# Minimum direct gap and effective electron mass for crystals that contain nitrogen

For 11 crystals that contain nitrogen, SIESTA calculations at the PBE level give the minimum direct gap and effective electron mass shown below. The geometries come from an earlier relaxation with PBEsol. Mean atomic mass comes from the formula, not from the calculations.

| crystal | minimum direct gap (eV) | mean atomic mass (u) | electron mass (mₑ) |
|---|---|---|---|
| Si3N4 (Fd-3m) | 3.4 | 20.04 | 0.4 |
| Si5GeN8 (I-4) | 3.8 | 23.22 | 0.6 |
| Al6GaInN8 (C2/m) | 3.1 | 28.66 | 0.4 |
| Si3Ge3N8 (Cc) | 3.6 | 29.59 | 0.5 |
| Si3Ge3N8 (R3) | 3.1 | 29.59 | 0.4 |
| HfSi5N8 (I-4) | 3.5 | 30.78 | 0.8 |
| Ge3N4 (Fd-3m) | 2.2 | 39.13 | 0.4 |
| ScInN2 (P3m1) | 1.6 | 46.95 | 0.2 |
| YScInN3 (P3m1) | 2.0 | 48.45 | 0.5 |
| Sn3N4 (Fd-3m) | 0.5 | 58.88 | 0.1 |
| CsLaCdN2 (Cmc2_1) | 1.1 | 82.45 | 0.3 |

- The effective electron mass is largest for HfSi5N8, at 0.8 mₑ, and smallest for Sn3N4, at 0.1 mₑ.
- By and large, the crystals with the larger effective electron mass are also those with the larger minimum direct gap.
- YScInN3 and Si3N4 break the pattern. The effective electron mass of YScInN3 is larger (0.5 mₑ against 0.4 mₑ), but its minimum direct gap is smaller (2.0 eV against 3.4 eV).
- For the 5 crystals that contain silicon, the mean effective electron mass comes to 0.5 mₑ. The remaining crystals give 0.3 mₑ.